Listed: density of states near the Fermi level, surface energy and work function of 10 films that contain silicon. All values were calculated with PBEsol in the unnamed code.

\begin{tabular}{lrrrrr}
\hline
crystal & crystal structure & film & DOS within 0.2 eV of the Fermi level (states/eV per atom) & surface energy (J/m²) & work function (eV) \\
\hline
Ti2SiC(010) & Pmc2\_1 & 9.4 Å & 0.6 & 2.376 & 4.296 \\
Si4C(010) & C2/m & 3.5 Å & 0.2 & 0.882 & 4.603 \\
BaSi(100) & Cmcm & 4.9 Å & 1.0 & 0.742 & 2.276 \\
NiSi(100) & Pnma & 10.2 Å & 0.4 & 2.441 & 4.897 \\
CoNiSiGe(010) & Pmc2\_1 & 17.3 Å & 0.4 & 2.397 & 4.449 \\
Ti2SiGe(010) & P2\_1/m & 7.3 Å & 0.7 & 1.921 & 4.014 \\
CoPtSi2(010) & Pmc2\_1 & 17.7 Å & 0.3 & 2.352 & 4.788 \\
ZrSi(100) & Pnma & 10.4 Å & 0.5 & 2.582 & 2.731 \\
VReSi4(100) & C2/m & 15.3 Å & 0.4 & 2.685 & 4.492 \\
NiSi2(110) & fluorite & 11.4 Å & 0.3 & 1.327 & 4.681 \\
\hline
\end{tabular}

The highest surface energy in the table is found for VReSi4(100) (2.685 J/m²), the lowest for BaSi(100) (0.742 J/m²). No tendency linking the work function to the surface energy can be made out from these values.